# Calculated minimum optical phonon frequencies of crystals that contain nitrogen

We calculated the minimum optical phonon frequencies of 14 crystals that contain nitrogen with r2SCAN, using VASP 6.6.1. The values are collected below. Mean atomic masses come directly from the formulas, not from the calculations.

| crystal | min. optical phonon at Γ (cm⁻¹) | mean atomic mass (u) |
|---|---|---|
| GaSb5As2N4 (P31m) | 43 | 73.70 |
| HfTiCN (P4/mmm) | 225 | 63.09 |
| GaIn3N4 (P-43m) | 117 | 58.78 |
| YInN2 (P-3m1) | 64 | 57.94 |
| CsN2 (I4/mmm) | 156 | 53.64 |
| YScIn2N4 (P3m1) | 77 | 52.44 |
| AlBSbN (R3m) | 90 | 43.39 |
| Sc2GaInN4 (Pmmm) | -69 | 41.31 |
| YAl2GaN4 (P-42m) | 170 | 33.58 |
| VN (wurtzite) | 125 | 32.47 |
| Sc3AlN4 (I4/mmm) | -93 | 27.23 |
| Sc2BN3 (P-3m1) | -537 | 23.79 |
| KNO2 (Imm2) | 94 | 21.28 |
| Si3N4 (I-43d) | 292 | 20.04 |

Of all entries, Si3N4 reaches the highest minimum optical phonon frequency with 292 cm⁻¹, while Sc2BN3 stays at -537 cm⁻¹, the lowest value listed. No clear trend connects the minimum optical phonon frequency with the mean atomic mass here. The 4 crystals that contain scandium have a mean minimum optical phonon frequency of -156 cm⁻¹, the others one of 138 cm⁻¹.

Negative entries in the phonon table stand for imaginary frequencies. They show that the structure is not stable in this form.